Results for mean nearest-neighbour distance and density of states near the Fermi level of crystals that contain ruthenium

The table below lists the mean nearest-neighbour distance and density of states near the Fermi level of 11 crystals that contain ruthenium. All values were calculated with r2SCAN using VASP 6.6.1.

```
crystal             structure  mean nearest-neighbour distance (Å)  DOS within 0.2 eV of the Fermi level (states/eV per atom)
TaRu3              Cu3Au type                                2.742                                                      1.057
RhRu3                    Pmm2                                2.647                                                      0.865
LaRu2Si2               I4/mmm                                2.559                                                      0.400
Ta2Ru3MoSi3              Amm2                                2.494                                                      0.592
RuSi                NiAs type                                2.422                                                      0.472
IrRuSiGe                 P2_1                                2.382                                                      0.663
RuS2                   rutile                                2.320                                                      0.353
CoNiRuSi6                I4mm                                2.319                                                      0.325
Ru3SnC                  Pm-3m                                2.205                                                      0.280
BaRuO3       cubic perovskite                                2.180                                                      0.256
RbRu2BiO6              P4/mmm                                2.109                                                      0.416
```

At one end of the range lies TaRu3, with a mean nearest-neighbour distance of 2.742 Å, and at the other end lies RbRu2BiO6, with a mean nearest-neighbour distance of 2.109 Å. As a rule, though not without exceptions, the crystals with the higher densities of states near the Fermi level are also those with the larger mean nearest-neighbour distances.

Comparison of IrRuSiGe with LaRu2Si2 shows a departure from this pattern. The density of states near the Fermi level of IrRuSiGe is higher (0.663 states/eV per atom compared with 0.400 states/eV per atom), whereas its mean nearest-neighbour distance is smaller (2.382 Å compared with 2.559 Å). A further exception is provided by RbRu2BiO6 and CoNiRuSi6. The higher density of states near the Fermi level is found for RbRu2BiO6 (0.416 states/eV per atom against 0.325 states/eV per atom), yet its mean nearest-neighbour distance of 2.109 Å is smaller than the 2.319 Å obtained for CoNiRuSi6.